Below are calculated values of the change in volume per atom and distance to the site's neighbours for 10 indium-doped crystals that contain oxygen. The method is HSE06, and the program is the unnamed code.

<table>
<tr><th>crystal</th><th>crystal structure</th><th>defect</th><th>change in volume (%)</th><th>mean distance to neighbours (Å)</th></tr>
<tr><td>CaSc2O4</td><td>Cmcm</td><td>In-doped, cell of 42 atoms</td><td>-0.914</td><td>2.2778</td></tr>
<tr><td>BaLa2PdO5</td><td>P4/mbm</td><td>In-doped, cell of 36 atoms</td><td>2.284</td><td>2.0393</td></tr>
<tr><td>La2Zn2SbAsO2</td><td>P4mm</td><td>In-doped, cell of 32 atoms</td><td>1.808</td><td>2.9225</td></tr>
<tr><td>ZnGeO3</td><td>R3c</td><td>In-doped, cell of 40 atoms</td><td>3.480</td><td>2.0690</td></tr>
<tr><td>Sc6TeO12</td><td>R-3</td><td>In-doped, cell of 38 atoms</td><td>0.751</td><td>2.1767</td></tr>
<tr><td>ZrO2</td><td>P2_1/c</td><td>In-doped, cell of 48 atoms</td><td>0.554</td><td>2.2340</td></tr>
<tr><td>La3SnO3</td><td>C2/m</td><td>In-doped, cell of 28 atoms</td><td>-0.077</td><td>3.8742</td></tr>
<tr><td>LiTaO3</td><td>R3c</td><td>In-doped, cell of 40 atoms</td><td>1.819</td><td>2.1143</td></tr>
<tr><td>BiFeO3</td><td>R3c</td><td>In-doped, cell of 40 atoms</td><td>2.305</td><td>2.1507</td></tr>
<tr><td>BaRuO3</td><td>R-3m</td><td>In-doped, cell of 30 atoms</td><td>3.273</td><td>2.1555</td></tr>
</table>

As a tendency, the change in volume per atom is smaller in crystals whose distance to the site's neighbours is larger. This does not hold for every pair. The tendency fails for In-doped La2Zn2SbAsO2 and In-doped ZrO2. Of the two, In-doped La2Zn2SbAsO2 has the larger distance to the site's neighbours, with 2.9225 Å against 2.2340 Å. But the change in volume per atom of In-doped La2Zn2SbAsO2 is larger: 1.808 % against 0.554 %. In-doped BaRuO3 is another exception. Its distance to the site's neighbours is larger than that of In-doped BaLa2PdO5, at 2.1555 Å against 2.0393 Å. Yet its change in volume per atom is larger, at 3.273 % against 2.284 %. The change in volume per atom is largest for In-doped ZnGeO3, with 3.480 %. It is smallest for In-doped CaSc2O4, with -0.914 %.